Table of transverse speed of sound, longitudinal speed of sound, band gap and shear modulus, crystals of space group Imm2 that contain sulfur

The table lists transverse speed of sound, longitudinal speed of sound, band gap and shear modulus for 6 crystals of space group Imm2 that contain sulfur. All values were calculated with PBE in VASP 6.6.1.

\begin{tabular}{lrrrr}
\hline
crystal & transverse speed of sound (km/s) & longitudinal speed of sound (km/s) & band gap (eV) & shear modulus (GPa) \\
\hline
ZnHg2TeS2 & 1.6 & 3.3 & 0.0 & 18 \\
Cd2HgS3 & 1.8 & 3.7 & 0.5 & 17 \\
Zn2CdTeS2 & 2.1 & 4.1 & 0.5 & 22 \\
BeCd2Se2S & 2.1 & 4.2 & 1.1 & 23 \\
Zn5TeSe3S & 2.3 & 4.3 & 1.0 & 26 \\
MgZn2TeS2 & 2.4 & 4.6 & 1.1 & 22 \\
\hline
\end{tabular}

Sorted by longitudinal speed of sound, the crystals show a mostly rising band gap. A crystal with a higher longitudinal speed of sound usually has a larger band gap. Zn5TeSe3S and BeCd2Se2S break the trend. The longitudinal speed of sound is higher for Zn5TeSe3S (4.3 km/s) than for BeCd2Se2S (4.2 km/s). The band gap is smaller for Zn5TeSe3S (1.0 eV) than for BeCd2Se2S (1.1 eV).

Some of these crystals exist only on paper. Calculations of this kind cannot tell which ones can be made.